## Crystals of two elements: Drude plasma energy and volume per atom

We calculated the Drude plasma energy and volume per atom of 7 crystals of two elements with revPBE. The runs were done in VASP. The table shows the results.

```
crystal,structure,Drude plasma energy (eV),volume per atom (Å³)
TiMo,CsCl type,8.2,16.09
TaMo,CsCl type,7.8,17.01
AlRu,CsCl type,7.6,13.71
TiN,rock salt,7.6,9.75
WMo,CsCl type,7.4,15.99
AlNi,P4/mmm,7.0,12.31
AuW,CsCl type,5.9,16.92
```

In this table, the volume per atom does not follow the Drude plasma energy in any clear way. The largest value of the Drude plasma energy is 8.2 eV, for TiMo. The smallest is 5.9 eV, for AuW. Split the table into the 3 crystals that contain molybdenum and the rest. The mean Drude plasma energy is 7.8 eV for the first group and 7.0 eV for the second.